We calculated the volume per atom and density of 10 crystals that contain oxygen with PET-OMAD-S, using UPET 0.3.1, and the results are collected in the table. Unlike the other columns, the mean atomic mass needs no calculation beyond the chemical formula.

```json
[
  {"crystal": "CuAgO", "structure": "Cmme", "volume per atom (Å³)": 14.838, "mean atomic mass (u)": 62.5, "density (g/cm³)": 6.991},
  {"crystal": "CaHfTa2O8", "structure": "P2", "volume per atom (Å³)": 12.243, "mean atomic mass (u)": 59.0, "density (g/cm³)": 8.007},
  {"crystal": "TiAlBi2O6", "structure": "I4/m", "volume per atom (Å³)": 11.372, "mean atomic mass (u)": 58.9, "density (g/cm³)": 8.598},
  {"crystal": "Sr2SO", "structure": "P4/mmm", "volume per atom (Å³)": 22.300, "mean atomic mass (u)": 55.8, "density (g/cm³)": 4.157},
  {"crystal": "LiAlW2O8", "structure": "P2", "volume per atom (Å³)": 10.256, "mean atomic mass (u)": 44.1, "density (g/cm³)": 7.145},
  {"crystal": "YV2BiO8", "structure": "I-4m2", "volume per atom (Å³)": 13.663, "mean atomic mass (u)": 44.0, "density (g/cm³)": 5.345},
  {"crystal": "ZnO", "structure": "wurtzite", "volume per atom (Å³)": 11.809, "mean atomic mass (u)": 40.7, "density (g/cm³)": 5.722},
  {"crystal": "SiGe3O8", "structure": "C2", "volume per atom (Å³)": 14.691, "mean atomic mass (u)": 31.2, "density (g/cm³)": 3.522},
  {"crystal": "TiO2", "structure": "Fd-3m", "volume per atom (Å³)": 24.089, "mean atomic mass (u)": 26.6, "density (g/cm³)": 1.835},
  {"crystal": "Al2O3", "structure": "Cmc2_1", "volume per atom (Å³)": 13.325, "mean atomic mass (u)": 20.4, "density (g/cm³)": 2.541}
]
```

No crystal in the table exceeds TiO2 in volume per atom, which reaches 24.089 Å³ there, and none falls below LiAlW2O8, at 10.256 Å³. On the whole, crystals with a larger volume per atom have a lower density, though there are exceptions. The tendency does not always hold. For CuAgO the volume per atom is 14.838 Å³, for Al2O3 it is 13.325 Å³. The density of CuAgO is 6.991 g/cm³, which is higher than the 2.541 g/cm³ of Al2O3. That CuAgO is denser than Al2O3 despite its larger volume per atom follows from its heavier atoms. The mean atomic mass is 62.5 u for CuAgO and 20.4 u for Al2O3, and since density is mean atomic mass divided by volume per atom, this accounts for the difference.